### Volume per atom, Debye temperature and density of states near the Fermi level of crystals that contain platinum

The table covers 10 crystals that contain platinum. Its columns give the volume per atom, Debye temperature and density of states near the Fermi level, as calculated with r2SCAN in VASP 6.6.1.

| crystal | structure | volume per atom (Å³) | elastic Debye temperature (K) | DOS within 0.2 eV of the Fermi level (states/eV per atom) |
|---|---|---|---|---|
| AgPtW3Mo3 | Pmmm | 15.688 | 361 | 0.62 |
| AuPt | WC type | 16.428 | 209 | 0.46 |
| PtSb | NiAs type | 20.877 | 200 | 0.45 |
| CuPtSb | half-Heusler | 18.851 | 112 | 0.44 |
| In2Pt | antifluorite | 21.954 | 204 | 0.37 |
| PtSi | wurtzite | 19.286 | 136 | 0.31 |
| Al3Pt5 | Cmmm | 14.561 | 320 | 0.29 |
| Pt3Sn | Cu3Au type | 16.354 | 255 | 0.28 |
| MnPt | P4/mmm | 15.015 | 327 | 0.23 |
| PtSi | P4/nmm | 14.530 | 357 | 0.12 |

The table shows a tendency. The higher the Debye temperature, the smaller the volume per atom, in most cases. Compare In2Pt and CuPtSb. The Debye temperature is 204 K for In2Pt and 112 K for CuPtSb. The volume per atom is 21.954 Å³ for In2Pt and 18.851 Å³ for CuPtSb. So In2Pt has the higher Debye temperature but the larger volume per atom. The Debye temperature of AgPtW3Mo3, 361 K, is higher than the 320 K of Al3Pt5. Even so, the volume per atom of AgPtW3Mo3 is larger, at 15.688 Å³ compared with 14.561 Å³ for Al3Pt5. This is also an exception.